## Crystals of two elements: maximum zone-centre phonon frequency without LO shift and Grüneisen parameter

For 12 crystals of two elements, the maximum zone-centre phonon frequency without LO shift and Grüneisen parameter were calculated with PET-OMAD-S, using UPET, and are listed in the table.

```json
[
  {"crystal": "MgHg", "structure": "CsCl type", "max. phonon at Γ, no LO shift (cm⁻¹)": 164, "Grüneisen parameter at 300 K": 2.122},
  {"crystal": "TaW", "structure": "Fd-3m", "max. phonon at Γ, no LO shift (cm⁻¹)": 202, "Grüneisen parameter at 300 K": 1.737},
  {"crystal": "RhTe", "structure": "NiAs type", "max. phonon at Γ, no LO shift (cm⁻¹)": 206, "Grüneisen parameter at 300 K": 2.500},
  {"crystal": "TiRu", "structure": "CsCl type", "max. phonon at Γ, no LO shift (cm⁻¹)": 215, "Grüneisen parameter at 300 K": 1.793},
  {"crystal": "PtMo", "structure": "Pmma", "max. phonon at Γ, no LO shift (cm⁻¹)": 221, "Grüneisen parameter at 300 K": 2.152},
  {"crystal": "In2Ru", "structure": "Fddd", "max. phonon at Γ, no LO shift (cm⁻¹)": 223, "Grüneisen parameter at 300 K": 2.184},
  {"crystal": "GaPd", "structure": "P2_13", "max. phonon at Γ, no LO shift (cm⁻¹)": 229, "Grüneisen parameter at 300 K": 2.236},
  {"crystal": "TaMo2", "structure": "Fmmm", "max. phonon at Γ, no LO shift (cm⁻¹)": 230, "Grüneisen parameter at 300 K": 1.520},
  {"crystal": "V2Al", "structure": "I4/mmm", "max. phonon at Γ, no LO shift (cm⁻¹)": 343, "Grüneisen parameter at 300 K": 1.158},
  {"crystal": "SiGe2", "structure": "I4_1/amd", "max. phonon at Γ, no LO shift (cm⁻¹)": 392, "Grüneisen parameter at 300 K": 0.553},
  {"crystal": "HfSi2", "structure": "Cmcm", "max. phonon at Γ, no LO shift (cm⁻¹)": 438, "Grüneisen parameter at 300 K": 1.494},
  {"crystal": "BaH2", "structure": "fluorite", "max. phonon at Γ, no LO shift (cm⁻¹)": 766, "Grüneisen parameter at 300 K": 1.140}
]
```

In most cases, a crystal whose Grüneisen parameter is larger has a lower maximum zone-centre phonon frequency without LO shift. The trend does not hold for GaPd and TaW. Although GaPd has a larger Grüneisen parameter (2.236 versus 1.737), its maximum zone-centre phonon frequency without LO shift is higher, at 229 cm⁻¹ compared with 202 cm⁻¹. Of all entries, SiGe2 shows the smallest Grüneisen parameter, 0.553, while RhTe shows the largest, 2.500. A similar Grüneisen parameter does not mean a similar maximum zone-centre phonon frequency without LO shift. For V2Al and BaH2, the Grüneisen parameter is 1.158 and 1.140, while the maximum zone-centre phonon frequency without LO shift is 343 cm⁻¹ and 766 cm⁻¹.